Calculated mean nearest-neighbour distance and surface energy for films that contain sulfur

For 9 films that contain sulfur, mean nearest-neighbour distance and surface energy were calculated with SevenNet-0 in SevenNet. The table sums up what came out.

| crystal | crystal structure | film | mean nearest-neighbour distance (Å) | surface energy (J/m²) |
|---|---|---|---|---|
| Pb2SeS(11-20) | R-3m | 4.2 Å | 2.75 | 0.155 |
| MgZn4S5(11-20) | R3m | 3.9 Å | 2.29 | 0.370 |
| ThS(110) | rock salt | 6.0 Å | 2.79 | 0.877 |
| MgS(10-10) | P6_3mc | 6.9 Å | 2.39 | 0.595 |
| SnPb4Se3S2(11-20) | R-3m | 8.6 Å | 2.78 | 0.199 |
| Hf2S(10-10) | P6_3/mmc | 8.8 Å | 2.61 | 1.502 |
| Zn2CdSeS2(100) | Imm2 | 4.0 Å | 2.33 | 0.266 |
| Zn5Te2Se2S(11-20) | R3m | 6.2 Å | 2.44 | 0.247 |
| BaPbS2(11-20) | R-3m | 8.7 Å | 2.80 | 0.356 |

Knowing the surface energy of a crystal here tells you little about its mean nearest-neighbour distance. For surface energy, the mean is 0.217 J/m² across the 4 crystals that contain selenium and 0.740 J/m² across the others.